# Point defects in crystals that contain oxygen and their maximum atomic spin moment, maximum gap near the Fermi level and change in volume per atom

For 10 point defects in crystals that contain oxygen, we compute the maximum atomic spin moment, maximum gap near the Fermi level and change in volume per atom with r2SCAN, using VASP 6.6.1, and collect the results in the table below.

| crystal | crystal structure | defect | max. spin moment of an atom (μB) | max. gap near the Fermi level (eV) | change in volume (%) |
|---|---|---|---|---|---|
| ZrO2 | P4_2/nmc | 12.5% Ag | 0.3 | 3.211 | 1.46 |
| TiSiO4 | F-43m | Nb-doped, cell of 24 atoms | 0.6 | 4.329 | 2.42 |
| SiO2 | P3_121 | Ga-doped, cell of 27 atoms | 0.2 | 5.886 | 3.37 |
| CaHClO | P6_3mc | 12.5% P | 0.4 | 3.213 | 7.10 |
| ScTaO4 | Pc | 6.25% N | 0.5 | 1.748 | 0.41 |
| InCuO2 | R-3m | Co-doped, cell of 28 atoms | 2.1 | 0.264 | 0.20 |
| MgZn2CdO4 | R3m | Bi-doped, cell of 32 atoms | 0.1 | 1.576 | 1.67 |
| Rb3NbO8 | I-42m | P-doped, cell of 24 atoms | 0.3 | 1.656 | 5.86 |
| ZnO | wurtzite | Cu-doped, cell of 36 atoms | 0.6 | 0.483 | -0.10 |
| MgZn2O3 | P3m1 | N-doped, cell of 24 atoms | 0.5 | 1.379 | 0.88 |

The maximum gap near the Fermi level ranges from 0.264 eV for Co-doped InCuO2 up to 5.886 eV for Ga-doped SiO2. As a rule, the table shows a larger maximum gap near the Fermi level for crystals whose change in volume per atom is larger.

CaHClO with 12.5% P does not follow this trend. Its change in volume per atom is larger than that of Ga-doped SiO2 (7.10 % against 3.37 %), but its maximum gap near the Fermi level is smaller (3.213 eV against 5.886 eV). The mean maximum gap near the Fermi level is 1.146 eV for the 3 crystals that contain zinc, compared with 2.901 eV for the rest of the table.